### Calculated band gap, ionisation energy and electron affinity of films that contain oxygen

Below are 14 films that contain oxygen with their band gap, ionisation energy and electron affinity. Every value comes from a revPBE calculation in SIESTA 5.4.2. The geometries are those obtained by relaxing each crystal with PBE.

```
crystal,crystal structure,film,band gap (eV),ionisation energy (eV),electron affinity (eV)
NaBiO2(001),C2/c,4.8 Å,2.366,4.4,2.08
La2O3(0001),P-3m1,18.6 Å,4.029,5.3,1.23
AlGaO3(100),C2/m,20.9 Å,2.739,6.8,4.10
LaLuO3(11-20),P3m1,7.5 Å,3.231,3.7,0.51
HfO2(100),P4_2/nmc,7.2 Å,3.837,5.7,1.82
YVO4(001),I4_1/a,5.7 Å,3.087,7.1,3.97
Li2WGeO6(11-20),R-3,7.6 Å,1.923,7.1,5.16
TiSiO4(110),I4_1md,4.4 Å,3.313,7.7,4.44
Ta2O5(010),Pmmn,13.1 Å,0.992,5.3,4.32
NiWO4(001),P2/c,9.9 Å,0.648,6.9,6.25
LiTaO3(11-20),R3c,5.2 Å,3.904,6.0,2.12
ZrHfO4(100),I-4m2,6.0 Å,3.600,6.2,2.62
Al2O3(0001),R-3c,6.6 Å,5.034,6.9,1.83
TaVO5(100),Pmn2_1,7.5 Å,1.959,6.5,4.54
```

Crystals with a larger electron affinity mostly have a smaller band gap. The tendency does not hold for TiSiO4(110) and NaBiO2(001). The electron affinity of TiSiO4(110) is larger (4.44 eV against 2.08 eV), but its band gap is larger (3.313 eV against 2.366 eV).

The trend also fails for LiTaO3(11-20) relative to LaLuO3(11-20). Although its electron affinity is larger (2.12 eV versus 0.51 eV), LiTaO3(11-20) has a band gap of 3.904 eV, which is larger than the 3.231 eV of LaLuO3(11-20). The largest electron affinity belongs to NiWO4(001) (6.25 eV), the smallest electron affinity to LaLuO3(11-20) (0.51 eV).